Calculated minimum optical phonon frequency, density and maximum zone-centre phonon frequency without LO shift of crystals of space group I4/mmm that contain carbon

Using SevenNet 0.13.0 with SevenNet-0, the minimum optical phonon frequency, density and maximum zone-centre phonon frequency without LO shift were calculated for 10 crystals of space group I4/mmm that contain carbon, and the results are collected below. The mean atomic mass column follows from the formulas and is not an outcome of the calculations.

| crystal | min. optical phonon at Γ (cm⁻¹) | density (g/cm³) | max. phonon at Γ, no LO shift (cm⁻¹) | mean atomic mass (u) |
|---|---|---|---|---|
| C | 779.86 | 3.32 | 1362 | 12.01 |
| Ti4CN2 | 203.34 | 4.98 | 787 | 33.07 |
| Nb2Si2C3 | -404.99 | 5.67 | 806 | 39.72 |
| Zr4CrC2N3 | -235.54 | 6.66 | 659 | 48.29 |
| LaC2 | 184.58 | 5.27 | 1668 | 54.31 |
| Zr4P4C | 29.90 | 3.74 | 364 | 55.64 |
| Nb4CN2 | 49.27 | 7.84 | 567 | 58.81 |
| LuGa2Ni2C | 67.79 | 8.44 | 605 | 73.97 |
| Hf2Nb2C3 | 105.25 | 10.17 | 664 | 82.69 |
| Hf2Ta5C7 | 49.07 | 13.80 | 621 | 96.13 |

As a rule, though not without exception, the crystals with a higher density also show a higher mean atomic mass. The tendency does not hold for Nb2Si2C3 and Zr4P4C. Although Nb2Si2C3 has a higher density (5.67 g/cm³, against 3.74 g/cm³ for Zr4P4C), its mean atomic mass of 39.72 u is lower than the 55.64 u of Zr4P4C. That Zr4P4C is less dense than Nb2Si2C3 while having heavier atoms is explained by the volume per atom alone. It amounts to 24.701 Å³ for Zr4P4C, whereas Nb2Si2C3 has 11.625 Å³. The highest density in the table belongs to Hf2Ta5C7 (13.80 g/cm³). The lowest belongs to C (3.32 g/cm³).

In the table of phonon frequencies, a negative value denotes an imaginary frequency. Its presence indicates that the structure is not stable in this form.